Germanium-doped crystals: density of states near the Fermi level, distance to the site's neighbours and change in volume per atom

The table lists the density of states near the Fermi level, distance to the site's neighbours and change in volume per atom of 12 germanium-doped crystals, calculated with r2SCAN in VASP 6.6.1.

```json
[
  {"crystal": "Ga6PN5", "crystal structure": "P3m1", "defect": "Ge-doped, cell of 36 atoms", "DOS within 0.4 eV of the Fermi level (states/eV per atom)": 0.1, "mean distance to neighbours (Å)": 2.2744, "change in volume (%)": 4.0},
  {"crystal": "TiTa3Al2C2", "crystal structure": "P3m1", "defect": "Ge-doped, cell of 32 atoms", "DOS within 0.4 eV of the Fermi level (states/eV per atom)": 0.4, "mean distance to neighbours (Å)": 2.3747, "change in volume (%)": 3.6},
  {"crystal": "LaCu2Si2", "crystal structure": "I4/mmm", "defect": "Ge-doped, cell of 25 atoms", "DOS within 0.4 eV of the Fermi level (states/eV per atom)": 0.3, "mean distance to neighbours (Å)": 2.5018, "change in volume (%)": 0.6},
  {"crystal": "Al3Pt2", "crystal structure": "P-3m1", "defect": "Ge-doped, cell of 30 atoms", "DOS within 0.4 eV of the Fermi level (states/eV per atom)": 0.2, "mean distance to neighbours (Å)": 2.8205, "change in volume (%)": 0.2},
  {"crystal": "GaIn2Te2Se", "crystal structure": "P3m1", "defect": "Ge-doped, cell of 24 atoms", "DOS within 0.4 eV of the Fermi level (states/eV per atom)": 0.4, "mean distance to neighbours (Å)": 2.9642, "change in volume (%)": 0.0},
  {"crystal": "V2GaC", "crystal structure": "P6_3/mmc", "defect": "Ge-doped, cell of 32 atoms", "DOS within 0.4 eV of the Fermi level (states/eV per atom)": 0.6, "mean distance to neighbours (Å)": 2.7936, "change in volume (%)": -0.1},
  {"crystal": "TiAl", "crystal structure": "P4/mmm", "defect": "Ge-doped, cell of 32 atoms", "DOS within 0.4 eV of the Fermi level (states/eV per atom)": 0.8, "mean distance to neighbours (Å)": 2.8206, "change in volume (%)": -0.4},
  {"crystal": "ScAl2", "crystal structure": "cubic Laves", "defect": "Ge-doped, cell of 24 atoms", "DOS within 0.4 eV of the Fermi level (states/eV per atom)": 0.5, "mean distance to neighbours (Å)": 2.6933, "change in volume (%)": -0.5},
  {"crystal": "GaBAsP", "crystal structure": "R3m", "defect": "Ge-doped, cell of 28 atoms", "DOS within 0.4 eV of the Fermi level (states/eV per atom)": 0.1, "mean distance to neighbours (Å)": 2.2437, "change in volume (%)": -0.8},
  {"crystal": "LiBi", "crystal structure": "P4/mmm", "defect": "Ge-doped, cell of 32 atoms", "DOS within 0.4 eV of the Fermi level (states/eV per atom)": 0.3, "mean distance to neighbours (Å)": 3.1035, "change in volume (%)": -1.7},
  {"crystal": "InSnO4", "crystal structure": "I-4m2", "defect": "Ge-doped, cell of 30 atoms", "DOS within 0.4 eV of the Fermi level (states/eV per atom)": 0.9, "mean distance to neighbours (Å)": 1.8930, "change in volume (%)": -2.5},
  {"crystal": "GaIn2BiP2", "crystal structure": "P3m1", "defect": "Ge-doped, cell of 24 atoms", "DOS within 0.4 eV of the Fermi level (states/eV per atom)": 0.1, "mean distance to neighbours (Å)": 2.4933, "change in volume (%)": -2.8}
]
```

In this table, change in volume per atom and density of states near the Fermi level show no clear relation. The change in volume per atom averages −1.8 % among the 3 crystals that contain indium and 0.5 % among the rest.